Calculated band gap, elastic constant C12 and lattice parameter c for a set of crystals of space group P4/m

Calculations with PBE in VASP provided the band gap, elastic constant C12 and lattice parameter c of the 7 crystals of space group P4/m collected in the following table.

```
crystal    band gap (eV)  C12 (GPa)  c (Å)
Sr2HfSnO6          3.243         88  4.174
Li2TaNbO6          2.032        105  3.940
Na2TaNbO6          1.935         69  3.985
Li2TaPO6           1.838        131  3.848
Li2TaSbO6          1.636        120  3.942
Li2TaAsO6          0.650        121  3.867
Na2LiSbI6          0.230         10  5.859
```

Among the crystals in the table, Li2TaPO6 has the highest elastic constant C12, at 131 GPa, and Na2LiSbI6 has the lowest elastic constant C12, at 10 GPa. The elastic constant C12 and the lattice parameter c vary largely in opposite directions: a higher elastic constant C12 usually coincides with a smaller lattice parameter c. A counterexample is provided by Sr2HfSnO6 and Na2TaNbO6. With an elastic constant C12 of 88 GPa, Sr2HfSnO6 exceeds the 69 GPa of Na2TaNbO6 in this respect, yet its lattice parameter c is larger: 4.174 Å, as opposed to 3.985 Å for Na2TaNbO6. The series Li2TaPO6 131 GPa, Li2TaAsO6 121 GPa, Li2TaSbO6 120 GPa, in which one element is exchanged for heavier members of its group, shows an elastic constant C12 that decreases at each step.